## Crystals that contain silicon, calculated formation energy and mean nearest-neighbour distance

For 13 crystals that contain silicon, the table lists formation energy and mean nearest-neighbour distance as calculated at the PET-MAD-S 1.6 level in UPET 0.3.1. The mean atomic mass needs no calculation. I derived it from the formula of each crystal.

```
crystal            formation energy (eV/atom)  mean nearest-neighbour distance (Å)  mean atomic mass (u)
HfPtSi2 (Pmn2_1)                       -0.641                                2.577                 107.4
Zr5Hf3Si8 (Pm)                         -0.942                                2.575                  76.0
Si3Ge4Pb (R3m)                          0.136                                2.436                  72.7
InSi (CsCl type)                        0.585                                2.995                  71.5
BaSi2 (I4_1/amd)                       -0.402                                2.660                  64.5
ZrHfTi2Si4 (Pmmm)                      -0.479                                2.642                  59.7
ZrSi3Ge4 (Cm)                           0.005                                2.443                  58.2
HfSiC2 (R3m)                           -0.135                                1.958                  57.6
Si2Sn3C3 (Pm)                           0.591                                1.919                  56.0
ZrTi3Si4 (Pm)                          -0.826                                2.502                  43.4
Si3Ge3N8 (P-6)                         -0.744                                1.761                  29.6
Si2GeC3 (P6_3mc)                       -0.099                                1.897                  27.5
TiSi3C4 (P3m1)                         -0.279                                1.900                  22.5
```

At the top end of formation energy is Si2Sn3C3 with 0.591 eV/atom. At the bottom end is Zr5Hf3Si8 with -0.942 eV/atom. For these crystals, formation energy and mean nearest-neighbour distance appear unrelated.